### Results for crystals of 5 elements: elastic constant C33, Poisson's ratio and Young's modulus

We calculate elastic constant C33, Poisson's ratio and Young's modulus for 8 crystals of 5 elements with rigid-ion Morse, running LAMMPS, and list the results below.

| crystal | structure | C33 (GPa) | Poisson's ratio | Young's modulus (GPa) |
|---|---|---|---|---|
| Mg2Zn2GeSn3O12 | R3 | 245 | 0.312 | 177.6 |
| MgZn3Si2Sn2O12 | R3 | 248 | 0.311 | 177.9 |
| MgTiZnSnO6 | R3 | 239 | 0.306 | 178.7 |
| Mg3ZnSi2Sn2O12 | R3 | 247 | 0.306 | 184.7 |
| Mg2Zn2Ge3SnO12 | R3 | 284 | 0.305 | 206.8 |
| BaSr2TiSn2O9 | P-3m1 | 295 | 0.260 | 228.2 |
| BaSr2ZrTi2O9 | P-3m1 | 304 | 0.272 | 230.9 |
| BaSrZrSnO6 | P4/mmm | 326 | 0.256 | 244.9 |

For the Young's modulus, BaSrZrSnO6 leads the table with 244.9 GPa, and Mg2Zn2GeSn3O12 comes last with 177.6 GPa. The Poisson's ratio and the Young's modulus tend to move in opposite directions: a higher Poisson's ratio usually comes with a lower Young's modulus. Compare BaSr2ZrTi2O9 with BaSr2TiSn2O9: the Poisson's ratio of BaSr2ZrTi2O9 is higher (0.272 against 0.260), and still its Young's modulus is higher, at 230.9 GPa against 228.2 GPa. The 5 crystals that contain zinc have a mean Young's modulus of 185.1 GPa. The others average 234.7 GPa.